**Crystals that contain aluminium: density and density of states near the Fermi level**

In this exercise we work with 17 crystals that contain aluminium, whose density and density of states near the Fermi level were computed at the r2SCAN level in the unnamed code. Only the mean atomic mass was obtained without calculation, simply from the formula.

| crystal | structure | mean atomic mass (u) | density (g/cm³) | DOS within 0.2 eV of the Fermi level (states/eV per atom) |
|---|---|---|---|---|
| LaAlGe | P-6m2 | 80 | 5.6 | 0.228 |
| Hf5Al2C3 | R-3m | 98 | 10.3 | 0.238 |
| AlCu6Ge | Pmm2 | 60 | 8.2 | 0.269 |
| Al5Cu | Pmmm | 33 | 3.6 | 0.332 |
| Al3Ag | P2/c | 47 | 4.8 | 0.335 |
| TiAl2Mo3C2 | P3m1 | 52 | 6.5 | 0.356 |
| AlAg | P4/nmm | 67 | 6.8 | 0.364 |
| Al7Si | P4/mmm | 27 | 2.9 | 0.378 |
| TiAlCu2 | Heusler | 50 | 6.3 | 0.393 |
| AlCuMo | Imma | 62 | 7.7 | 0.408 |
| TaAlCoPt | P4mm | 115 | 13.9 | 0.476 |
| Ta2Al5Cu | P4/mmm | 70 | 7.5 | 0.481 |
| YAl3 | Fm-3m | 42 | 3.6 | 0.549 |
| TaAlCoCu | P4mm | 83 | 10.5 | 0.575 |
| TaAl2Ni | I4/mmm | 73 | 8.4 | 0.606 |
| Ti5Al4Cu | P4/mmm | 41 | 4.4 | 0.769 |
| TiAlRh2 | P4/mmm | 70 | 8.3 | 0.782 |

Next, set mean atomic mass against density. On the whole, the crystals with a higher mean atomic mass are those with a higher density. Compare LaAlGe with AlCu6Ge. With 80 u against 60 u, LaAlGe has the higher mean atomic mass, and still its density is lower: 5.6 g/cm³ against 8.2 g/cm³. Density is the mean atomic mass divided by the volume per atom. For LaAlGe the volume per atom is 23.7 Å³, against 12.2 Å³ for AlCu6Ge, which is enough to make LaAlGe the less dense crystal even though its atoms are heavier. The density ranges from 2.9 g/cm³ for Al7Si up to 13.9 g/cm³ for TaAlCoPt.